## Worked example with films that contain barium: density of states near the Fermi level and work function

Below you will find 6 films that contain barium. Their density of states near the Fermi level and work function were calculated with vdW-DF-cx, and SIESTA was the program used. These calculations start from structures that had already been relaxed with PBEsol.

| crystal | crystal structure | film | DOS within 0.2 eV of the Fermi level (states/eV per atom) | work function (eV) |
|---|---|---|---|---|
| BaSr2Si3(100) | – | 7 Å, Sr at the surface | 0.69 | 2.49 |
| BaSi(100) | – | 7 Å, Ba at the surface | 0.76 | 2.00 |
| BaSrSi4(100) | I-4m2 | 6.7 Å | 0.40 | 2.83 |
| BaCa2Si3(100) | – | 7 Å, Ca at the surface | 0.56 | 2.77 |
| BaLa2Si3(100) | – | 7 Å, La at the surface | 1.13 | 3.01 |
| Ba2AuPtAs2(11-20) | P-6m2 | 6.6 Å | 0.71 | 3.15 |

Within this table, knowing the work function of a crystal does not help to predict its density of states near the Fermi level in any clear way. The largest work function belongs to Ba2AuPtAs2(11-20), at 3.15 eV. At the other end sits BaSi(100), whose work function of 2.00 eV is the smallest in the table.